Here you find calculated gap between filled and empty levels and maximum atomic spin moment for 8 point defects in crystals that contain silicon. The method is PBE, and the program is VASP.

| crystal | crystal structure | defect | gap between filled and empty levels (eV) | max. spin moment of an atom (μB) |
|---|---|---|---|---|
| La3AgSiS7 | P6_3 | 7.14% P | 0.00 | 0.26 |
| LuYSi2O7 | C2 | 14.3% N | 0.62 | 0.51 |
| Ru2SiGe | P2_1 | close pair of Co dopants, cell of 32 atoms | 0.00 | 0.81 |
| Si3Ge2O10 | C2 | In-doped, cell of 30 atoms | 0.02 | 0.17 |
| SnSiO4 | Cmmm | 3.12% N, +3% biaxial strain in the (010) plane | 1.09 | 0.58 |
| Si3Ge3N8 | Pm | Ge vacancy (site 2 of 3), cell of 41 atoms | 0.00 | 0.72 |
| LiSiNO | Pca2_1 | Cd-doped, cell of 32 atoms | 0.00 | 0.23 |
| SiO2 | P6_322 | Cu interstitial, cell of 37 atoms | 0.49 | 0.32 |

The maximum atomic spin moment does not tell you much about the gap between filled and empty levels here. We see no clear trend. Group the crystals by whether they contain oxygen. The 5 that do have a mean gap between filled and empty levels of 0.44 eV. Those that do not have a mean of 0.00 eV.